For 12 crystals that contain ruthenium, the degree of spin polarisation near the Fermi level and density were calculated with r2SCAN using VASP, and the results are given below.

```json
[
  {"crystal": "V2MnRuO6", "structure": "R3", "degree of spin polarisation (%)": 100, "density (g/cm³)": 5.79},
  {"crystal": "RuGe2", "structure": "I4/mmm", "degree of spin polarisation (%)": 39, "density (g/cm³)": 9.04},
  {"crystal": "FeRu2Bi", "structure": "Heusler", "degree of spin polarisation (%)": 14, "density (g/cm³)": 12.25},
  {"crystal": "CoRu", "structure": "CsCl type", "degree of spin polarisation (%)": 42, "density (g/cm³)": 10.09},
  {"crystal": "Ru2Si", "structure": "P6_3/mmc", "degree of spin polarisation (%)": 45, "density (g/cm³)": 9.68},
  {"crystal": "Co6PdRu", "structure": "Pmm2", "degree of spin polarisation (%)": 53, "density (g/cm³)": 9.86},
  {"crystal": "AlRuBi2O6", "structure": "R-3m", "degree of spin polarisation (%)": 100, "density (g/cm³)": 8.86},
  {"crystal": "MnRu2Sn", "structure": "Heusler", "degree of spin polarisation (%)": 84, "density (g/cm³)": 10.46},
  {"crystal": "Ti2FeRuO6", "structure": "Cm", "degree of spin polarisation (%)": 62, "density (g/cm³)": 4.10},
  {"crystal": "CoPdPtRu", "structure": "Pmmm", "degree of spin polarisation (%)": 7, "density (g/cm³)": 13.49},
  {"crystal": "Fe7Ru", "structure": "Im-3m", "degree of spin polarisation (%)": 52, "density (g/cm³)": 8.39},
  {"crystal": "NaLaRu2O6", "structure": "Imm2", "degree of spin polarisation (%)": 99, "density (g/cm³)": 6.53}
]
```

The mean degree of spin polarisation near the Fermi level was 90 % for the 4 crystals that contain oxygen, and 42 % for the rest. Crystals with a higher density mostly had a lower degree of spin polarisation near the Fermi level. MnRu2Sn was an exception when compared with RuGe2. Its density was higher, 10.46 g/cm³ against 9.04 g/cm³, and yet its degree of spin polarisation near the Fermi level was higher, 84 % against 39 %. Another exception was found for AlRuBi2O6 and Ti2FeRuO6. The density of AlRuBi2O6, 8.86 g/cm³, was higher than that of Ti2FeRuO6, 4.10 g/cm³, but the degree of spin polarisation near the Fermi level of AlRuBi2O6, 100 %, was higher than that of Ti2FeRuO6, 62 %. Some of these crystals exist only on paper, and calculations of this kind did not establish whether all of them can be made.